Calculated density and volume per atom for crystals of space group Cmce

For this report, 7 crystals of space group Cmce were studied. Their density and volume per atom, as calculated with PBEsol in the unnamed plane-wave code, are shown in the table. The mean atomic mass is included for comparison. It is found from the formula rather than from the calculations.

| crystal | density (g/cm³) | mean atomic mass (u) | volume per atom (Å³) |
|---|---|---|---|
| Rb | 1.60 | 85.5 | 88.61 |
| Mn | 8.36 | 54.9 | 10.91 |
| Br | 4.30 | 79.9 | 30.84 |
| I | 5.31 | 126.9 | 39.70 |
| Cs | 1.71 | 132.9 | 129.15 |
| As | 5.72 | 74.9 | 21.75 |
| Cl | 2.19 | 35.5 | 26.93 |

On the whole, the volume per atom tends to be smaller where the density is higher. I departs from this tendency: its density is higher than that of Cl (5.31 g/cm³ against 2.19 g/cm³), yet its volume per atom is larger (39.70 Å³ against 26.93 Å³).

The atoms of I have a mean mass of 126.9 u, while those of Cl have 35.5 u. Since density is the mean atomic mass over the volume per atom, the heavier atoms make I denser than Cl, even though they take up more room. Looking at the density, the two ends of the range are Mn with 8.36 g/cm³ and Rb with 1.60 g/cm³.